Each row of the table is one of 6 crystals of the CsCl type. The columns hold c-axis product of resistivity and mean free path, basal-plane Drude plasma energy and formation energy, and these were computed in VASP 6.6.1 with PBEsol.

| crystal | c-axis product of resistivity and mean free path (×10⁻¹⁶ Ω m²) | basal-plane Drude plasma energy (eV) | formation energy (eV/atom) |
|---|---|---|---|
| ScAl | 19.98 | 3.485 | -0.47 |
| TiFe | 19.61 | 3.814 | -0.48 |
| HfRu | 19.98 | 4.537 | -0.79 |
| TiRu | 14.58 | 4.995 | -0.75 |
| VFe | 5.26 | 5.637 | -0.17 |
| TaNb | 3.96 | 9.179 | 0.00 |

TaNb has the highest formation energy in the table, 0.00 eV/atom. At the other end, HfRu has the lowest formation energy, -0.79 eV/atom. On the whole, a larger c-axis product of resistivity and mean free path goes with a lower formation energy in this table. A few crystals may not follow this. Not every pair fits. Compare ScAl (c-axis product of resistivity and mean free path 19.98 ×10⁻¹⁶ Ω m², formation energy -0.47 eV/atom) with TiRu (c-axis product of resistivity and mean free path 14.58 ×10⁻¹⁶ Ω m², formation energy -0.75 eV/atom). The c-axis product of resistivity and mean free path is larger for ScAl, and yet the formation energy is higher.